Mean nearest-neighbour distance and density for a set of crystals of the CsCl type

Below you will find 12 crystals of the CsCl type, together with their mean nearest-neighbour distance and density. These numbers were calculated using GPAW 26.7.0 and SCAN.

<table>
<tr><th>crystal</th><th>mean nearest-neighbour distance (Å)</th><th>density (g/cm³)</th></tr>
<tr><td>TaRu</td><td>2.720</td><td>15.11</td></tr>
<tr><td>InIr</td><td>2.773</td><td>15.53</td></tr>
<tr><td>MgAu</td><td>2.809</td><td>10.76</td></tr>
<tr><td>CdAu</td><td>2.887</td><td>13.87</td></tr>
<tr><td>ScAl</td><td>2.913</td><td>3.14</td></tr>
<tr><td>YRh</td><td>2.953</td><td>8.04</td></tr>
<tr><td>CaIn</td><td>3.311</td><td>4.60</td></tr>
<tr><td>LaMg</td><td>3.438</td><td>4.33</td></tr>
<tr><td>KI</td><td>3.693</td><td>3.56</td></tr>
<tr><td>CsBr</td><td>3.726</td><td>4.44</td></tr>
<tr><td>RbI</td><td>3.824</td><td>4.10</td></tr>
<tr><td>CsI</td><td>3.985</td><td>4.43</td></tr>
</table>

Of the crystals in the table, InIr has the highest density, at 15.53 g/cm³, and ScAl has the lowest, at 3.14 g/cm³. Broadly speaking, where the mean nearest-neighbour distance is larger, the density is lower. Compared with ScAl, CsBr has the larger mean nearest-neighbour distance (3.726 Å against 2.913 Å), yet its density of 4.44 g/cm³ is higher than the 3.14 g/cm³ of ScAl. Compare CdAu with ScAl. Their mean nearest-neighbour distance is almost identical, at 2.887 Å and 2.913 Å, yet the density is 13.87 g/cm³ for CdAu and 3.14 g/cm³ for ScAl.